Calculations with PBE in CP2K 2026.2 gave the effective electron mass and minimum direct gap of 12 crystals of four elements, which are listed in the table. The calculations used structures relaxed beforehand with rVV10. Unlike the other columns, the mean atomic mass came from the formula rather than from the calculations.

\begin{tabular}{lrrrr}
\hline
crystal & structure & electron mass (mₑ) & mean atomic mass (u) & minimum direct gap (eV) \\
\hline
ScTaPb2O6 & Pmm2 & 0.32 & 73.63 & 2.653 \\
LaTaPb2O6 & Pmm2 & 0.41 & 83.03 & 2.068 \\
Ba2TaBiO6 & Pmm2 & 1.13 & 76.06 & 2.220 \\
TaPb2BiO6 & Pmm2 & 0.55 & 90.03 & 1.614 \\
Sr2TaBiO6 & Pmm2 & 2.10 & 66.12 & 2.163 \\
HfTi2Ge3O9 & P4mm & 0.43 & 42.41 & 2.595 \\
Ge4SnTe4S & R3m & 0.23 & 95.17 & 0.520 \\
TaSn2BiO6 & Pmm2 & 0.62 & 72.33 & 1.694 \\
Ge4PbTe4S & R3m & 0.23 & 104.02 & 0.622 \\
WMo3Te6Se2 & Imm2 & 0.77 & 116.27 & 0.704 \\
HfGe3Sn2O9 & P4mm & 0.51 & 51.85 & 2.068 \\
WMo3Te4Se4 & Imm2 & 0.57 & 108.16 & 0.975 \\
\hline
\end{tabular}

Across the table, the minimum direct gap ranged from 0.520 eV for Ge4SnTe4S to 2.653 eV for ScTaPb2O6. Crystals with a higher mean atomic mass mostly had a smaller minimum direct gap. ScTaPb2O6 (mean atomic mass 73.63 u, minimum direct gap 2.653 eV) and HfGe3Sn2O9 (mean atomic mass 51.85 u, minimum direct gap 2.068 eV) did not fit: the crystal with the higher mean atomic mass had the larger minimum direct gap. Ba2TaBiO6 and TaSn2BiO6 did not follow the tendency either. Although Ba2TaBiO6 had the higher mean atomic mass, 76.06 u to 72.33 u, its minimum direct gap of 2.220 eV was larger than the 1.694 eV found for TaSn2BiO6.